## Results for point defects in crystals that contain oxygen: distance to the site's neighbours, change in volume per atom and maximum atomic spin moment

Calculated quantities: distance to the site's neighbours, change in volume per atom and maximum atomic spin moment. Set: 11 point defects in crystals that contain oxygen. Method: PBEsol+U. Program: SIESTA.

```
crystal    crystal structure                                                               defect  mean distance to neighbours (Å)  change in volume (%)  max. spin moment of an atom (μB)
ZnSnO3                   R-3                                           Fe-doped, cell of 40 atoms                            1.993                 -1.75                               3.8
Li4H3BrO3             P2_1/m                                                             12.5% Co                            2.127                 -1.04                               1.9
NiMoO4                  P2/c                                           Cu-doped, cell of 24 atoms                            2.064                  0.61                               1.7
Zr2N2O                  Immm                         25% V, +3% biaxial strain in the (100) plane                            2.008                 -4.73                               1.0
Mg2SnO4               spinel                                            V-doped, cell of 28 atoms                            1.838                 -2.18                               1.0
ZrHf2TiO8               Pmm2                                                              6.25% N                            2.126                  0.80                               0.8
CdTiO3                   R-3                                                              16.7% N                            2.019                  1.64                               0.6
Li2Ti6O13               C2/m                                                              7.69% N                            2.073                  0.83                               0.6
LaCuO2                  R-3m                                           Zn-doped, cell of 32 atoms                            1.871                  0.61                               0.3
CsCuO2                  Cmcm                                                               25% Zn                            1.909                  0.62                               0.2
TiO2                I4_1/amd  In-doped, +2.4% biaxial strain in the (001) plane, cell of 24 atoms                            2.035                  3.69                               0.1
```

The largest value of maximum atomic spin moment is found for Fe-doped ZnSnO3, the smallest for In-doped TiO2. The two values are 3.8 μB and 0.1 μB. Crystals with a larger change in volume per atom mostly have a smaller maximum atomic spin moment. Compare Li4H3BrO3 with 12.5% Co (change in volume per atom -1.04 %, maximum atomic spin moment 1.9 μB) with Zr2N2O with 25% V (change in volume per atom -4.73 %, maximum atomic spin moment 1.0 μB). Here the crystal with the larger change in volume per atom has the larger maximum atomic spin moment. Another exception occurs for ZrHf2TiO8 with 6.25% N relative to Zn-doped LaCuO2. Change in volume per atom: 0.80 % for ZrHf2TiO8 with 6.25% N, 0.61 % for Zn-doped LaCuO2, so the change in volume per atom of ZrHf2TiO8 with 6.25% N is larger. Maximum atomic spin moment: 0.8 μB for ZrHf2TiO8 with 6.25% N, 0.3 μB for Zn-doped LaCuO2, so the maximum atomic spin moment of ZrHf2TiO8 with 6.25% N is larger.